Below are Debye temperature and volume per atom of 10 elemental crystals. All values come from PBE calculations run in the unnamed plane-wave code.

| crystal | elastic Debye temperature (K) | volume per atom (Å³) |
|---|---|---|
| Ta (bcc) | 258.37 | 18.3 |
| Ni (Fd-3m) | 445.15 | 11.5 |
| Pd (hcp) | 236.48 | 15.4 |
| Pd (Fd-3m) | 286.28 | 16.2 |
| Ag (fcc) | 212.38 | 17.8 |
| Co (fcc) | 508.07 | 10.9 |
| C (P6_3/mmc) | 2223.25 | 5.7 |
| Ca (I4/mmm) | 216.03 | 42.2 |
| Fe (bcc) | 485.39 | 11.4 |
| Rh (hcp) | 405.41 | 14.1 |

Where the volume per atom is larger, the Debye temperature is lower in most cases. The comparison between Ta and Pd (hcp) breaks the pattern. The volume per atom is 18.3 Å³ for Ta and 15.4 Å³ for Pd (hcp), but the Debye temperature of Ta, 258.37 K, is higher than the 236.48 K found for Pd (hcp). C has the highest Debye temperature (2223.25 K), Ag the lowest (212.38 K).